### Computed maximum atomic spin moment and maximum gap near the Fermi level of point defects in crystals that contain hafnium

Below are 11 point defects in crystals that contain hafnium. Their maximum atomic spin moment and maximum gap near the Fermi level come from calculations with SCAN, run in VASP. The atomic positions and cell shapes had already been relaxed with PBEsol. The present calculations start from those structures.

| crystal | crystal structure | defect | max. spin moment of an atom (μB) | max. gap near the Fermi level (eV) |
|---|---|---|---|---|
| HfWO5 | Pmm2 | 5% N | 0.16 | 0.512 |
| Ba2HfTiO6 | Pmm2 | 16.7% N | 0.59 | 1.053 |
| Hf5SiN8 | F-43m | 20% Al | 0.11 | 1.683 |
| HfTi3O8 | P2 | Ti vacancy (site 1 of 3), cell of 23 atoms | 0.68 | 1.731 |
| ZrHfTi2O8 | Pm | Sb-doped, cell of 24 atoms | 0.24 | 2.050 |
| Sr2HfTiO6 | I4/m | 8.33% N | 0.54 | 2.105 |
| Ba2ZrHfO6 | P4/mmm | 16.7% N | 0.59 | 2.197 |
| HfTiO4 | P2_12_12 | Hf vacancy, cell of 23 atoms | 0.64 | 2.244 |
| HfO2 | Pca2_1 | 12.5% N | 0.56 | 2.334 |
| Zr3HfO8 | Amm2 | 6.25% N | 0.50 | 2.694 |
| ZrHfO4 | P-4m2 | 6.25% N, −1% biaxial strain in the (001) plane | 0.48 | 3.235 |

The maximum gap near the Fermi level is largest for ZrHfO4 with 6.25% N (3.235 eV) and smallest for HfWO5 with 5% N (0.512 eV). We find no clear trend connecting maximum gap near the Fermi level and maximum atomic spin moment for these crystals. Of the crystals in the table, 4 contain zirconium. These have a mean maximum gap near the Fermi level of 2.544 eV. The other crystals have a mean of 1.666 eV.